The 13 crystals of the NiAs type considered here were each calculated with WC, using GPAW, and their lattice parameter c and mean nearest-neighbour distance are collected in the table.

| crystal | c (Å) | mean nearest-neighbour distance (Å) |
|---|---|---|
| VN | 5.2788 | 2.056 |
| BP | 5.0863 | 2.169 |
| NbN | 5.5061 | 2.193 |
| GeC | 5.2244 | 2.194 |
| ScN | 5.4645 | 2.260 |
| ZrN | 5.4371 | 2.275 |
| AlP | 5.7645 | 2.519 |
| NbAs | 6.9936 | 2.615 |
| PdSe | 5.6608 | 2.626 |
| BeTe | 5.9947 | 2.661 |
| PtSn | 5.4558 | 2.737 |
| AuBi | 5.5769 | 2.887 |
| PbTe | 7.8471 | 3.237 |

The largest mean nearest-neighbour distance in the table belongs to PbTe, with 3.237 Å. At the other end of the range lies VN, with 2.056 Å. On the whole, a larger mean nearest-neighbour distance is accompanied by a larger lattice parameter c. An exception is PtSn. Its mean nearest-neighbour distance (2.737 Å) is larger than that of AlP (2.519 Å), yet its lattice parameter c, 5.4558 Å, is smaller than the 5.7645 Å of AlP.